Values of minimum direct gaps for 7 crystals that contain gallium are given below. They were computed with GPAW 26.7.0 using LDA+SOC. Structure relaxation was carried out with PBE prior to the calculations reported here. Mean atomic masses are obtained from the formulas and are independent of the calculations.

```
crystal,mean atomic mass (u),minimum direct gap (eV)
Ga3As2P (P3m1),65,0.27
AlGa3P4 (Cm),45,1.24
AlGa2AsP2 (Imm2),51,1.30
Al3GaAs2P2 (Pm),45,1.34
Al2GaP3 (Cm),36,1.57
Al2GaP3 (Cmc2_1),36,1.63
ScGaN2 (P3m1),36,2.20
```

In most cases, the larger the minimum direct gap, the lower the mean atomic mass. The tendency does not hold for AlGa2AsP2 compared with AlGa3P4. Although AlGa2AsP2 has the larger minimum direct gap (1.30 eV, against 1.24 eV for AlGa3P4), its mean atomic mass of 51 u is higher than the 45 u of AlGa3P4.